## Maximum zone-centre phonon frequency without LO shift and Young's modulus of crystals of four elements

With VASP, the maximum zone-centre phonon frequency without LO shift and Young's modulus were computed at the PBEsol level for 19 crystals of four elements, which are collected in the following table.

| crystal | structure | max. phonon at Γ, no LO shift (cm⁻¹) | Young's modulus (GPa) |
|---|---|---|---|
| Na2NbSbO6 | R-3 | 871 | 180 |
| TiSi2GeO8 | P-1 | 856 | 387 |
| LuScTa2O8 | P2 | 816 | 173 |
| MgGaHC | P4/mmm | 758 | 170 |
| AlGaIn4N6 | P3m1 | 752 | 168 |
| Zn2GeSn2O8 | C2/m | 688 | 69 |
| ZnSiCS | R3m | 677 | 210 |
| YScAl2N4 | P2/m | 676 | 322 |
| Mg2Zn2CdO5 | Imm2 | 591 | 95 |
| TiMoCN | P4/mmm | 580 | 408 |
| Sc2AlInN4 | I4/mmm | 557 | 350 |
| In2BSb2As | I-4m2 | 475 | 68 |
| Al3Ga2As2P3 | Cm | 432 | 114 |
| AlIn2As2N | Imm2 | 423 | 78 |
| YTi2S4I | P4/mmm | 380 | 80 |
| BaSrIN | R3m | 346 | 56 |
| Zn5TeSeS3 | R3m | 328 | 78 |
| CaHgAsI | Pmm2 | 235 | 12 |
| Zn3CdTe3Se | Pmm2 | 203 | 57 |

For most crystals in the table, a higher maximum zone-centre phonon frequency without LO shift is accompanied by a higher Young's modulus. One deviation is found for LuScTa2O8 and TiMoCN. The maximum zone-centre phonon frequency without LO shift is 816 cm⁻¹ for LuScTa2O8 and 580 cm⁻¹ for TiMoCN, while the Young's modulus is 173 GPa and 408 GPa, so the Young's modulus of LuScTa2O8 is lower despite its higher maximum zone-centre phonon frequency without LO shift. A further exception is found for AlGaIn4N6 and Sc2AlInN4: the maximum zone-centre phonon frequency without LO shift of AlGaIn4N6 is higher (752 cm⁻¹ against 557 cm⁻¹), yet its Young's modulus is lower (168 GPa against 350 GPa). Of all entries, Na2NbSbO6 has the highest maximum zone-centre phonon frequency without LO shift, at 871 cm⁻¹, and Zn3CdTe3Se the lowest, at 203 cm⁻¹.

Calculations like these leave open whether all of the crystals can be made, and some of them exist only on paper.